Calculated volume per atom and Debye temperature are given for 12 crystals of three elements. The calculations were done with MACE-MPA-0 in MACE 0.3.16.

| crystal | structure | volume per atom (Å³) | elastic Debye temperature (K) |
|---|---|---|---|
| SnSiO4 | Cmmm | 10.2 | 726.8 |
| Zn5CdO6 | P3m1 | 13.1 | 346.7 |
| FeCoPt | Imm2 | 13.2 | 349.8 |
| TiTa5N3 | Cm | 13.3 | 392.8 |
| VSiGe | Fdd2 | 13.5 | 593.3 |
| Y2Si3O9 | P6_3/mcm | 13.7 | 480.5 |
| Al2PN | Pmn2_1 | 14.8 | 574.3 |
| TiTaSi2 | Pmm2 | 15.2 | 329.9 |
| ScSbO3 | R3m | 15.4 | 375.6 |
| Al2AgAu | Pm | 17.4 | 242.0 |
| AlBiSe3 | R3c | 25.7 | 166.2 |
| Zn3Te2Se | P3m1 | 27.8 | 220.0 |

Crystals with a larger volume per atom mostly have a lower Debye temperature. This is a tendency, not a strict rule. Al2PN is an exception. Its volume per atom is larger than that of Zn5CdO6 (14.8 Å³ against 13.1 Å³). Yet its Debye temperature, 574.3 K, is higher than that of Zn5CdO6, 346.7 K. The same kind of deviation is also seen when Y2Si3O9 is compared with FeCoPt. A larger volume per atom is computed for Y2Si3O9 (13.7 Å³ against 13.2 Å³). Even so, a higher Debye temperature is computed for Y2Si3O9 (480.5 K) than for FeCoPt (349.8 K).